# Crystals that contain bismuth: volume per atom, density of states near the Fermi level and formation energy

Each of the 10 crystals that contain bismuth below appears with its volume per atom, density of states near the Fermi level and formation energy, computed with PBEsol in VASP.

| crystal | structure | volume per atom (Å³) | DOS within 0.2 eV of the Fermi level (states/eV per atom) | formation energy (eV/atom) |
|---|---|---|---|---|
| Sc2NiBiO6 | R3 | 11.6 | 0.4 | -2.246 |
| KNb2BiO6 | P4/mmm | 13.2 | 0.4 | -2.117 |
| TiInBi2O6 | Amm2 | 14.3 | 0.3 | -1.735 |
| Li2VBiS6 | R-3 | 19.2 | 0.6 | -0.500 |
| AgPt2BiO4 | I4/mmm | 13.7 | 1.0 | -0.371 |
| SrAg4BiSb | R3m | 23.1 | 0.2 | -0.263 |
| Al2Ga3Bi2P3 | R3m | 24.5 | 0.1 | -0.093 |
| CuAgSnBi | P3m1 | 21.7 | 0.4 | 0.030 |
| InNi4Bi | F-43m | 14.3 | 0.7 | 0.064 |
| Cd2Bi | P6_3/mmc | 25.3 | 0.5 | 0.128 |

Crystals with a larger volume per atom mostly have a higher formation energy as well. Compared with InNi4Bi, SrAg4BiSb has the larger volume per atom (23.1 Å³ against 14.3 Å³), but its formation energy, -0.263 eV/atom, is lower than the 0.064 eV/atom of InNi4Bi. The 4 crystals that contain oxygen have a mean volume per atom of 13.2 Å³, while the others average 21.4 Å³.